**Data brief: volume per atom and formation energy of crystals that contain samarium**

This brief covers 19 crystals that contain samarium. Their volume per atom and formation energy were calculated with PBE, run in VASP. Densities calculated with PBE are usually a little low, because its volumes are slightly larger than measured.

```
crystal       structure  volume per atom (Å³)  formation energy (eV/atom)
SmTbFe2B8        I4/mmm                 10.34                       -0.51
SmYCo17             R3m                 12.72                       -0.09
SmFe11Mo           Imm2                 13.11                        0.01
NdSmFe4Co13         R3m                 13.11                       -0.07
SmTiFe11           Imm2                 13.15                       -0.05
SmNi2SiC           Cmcm                 13.78                       -0.44
Sm3Co2B6         P6_3/m                 14.46                       -0.23
Sm2NiB2C2          Ibam                 14.71                       -0.30
Sm2V12AlSi11      P-6m2                 14.99                       -0.45
Sm2Sc2Ni7Si2       Pbam                 15.48                       -0.55
SmFe2Ni            R-3m                 15.52                       -0.08
Sm2Mn3Ir9          Cmcm                 16.27                       -0.25
SmCr4Ge2         I4/mcm                 16.39                       -0.08
Sm2Mn4Al5Pt3       Cmcm                 17.31                       -0.54
Sm2TmAl9Co2        Immm                 18.20                       -0.46
RbSmFe4As4       P4/mmm                 18.99                       -0.44
SmMn4Sn6             C2                 20.78                       -0.09
Sm4Cr3P6           R-3m                 23.13                       -0.03
Sr2SmIn         Heusler                 38.16                       -0.09
```

Of all the entries, Sr2SmIn has the largest volume per atom, at 38.16 Å³. The smallest volume per atom, 10.34 Å³, is found for SmTbFe2B8. The volume per atom does not follow the formation energy in any clear way here.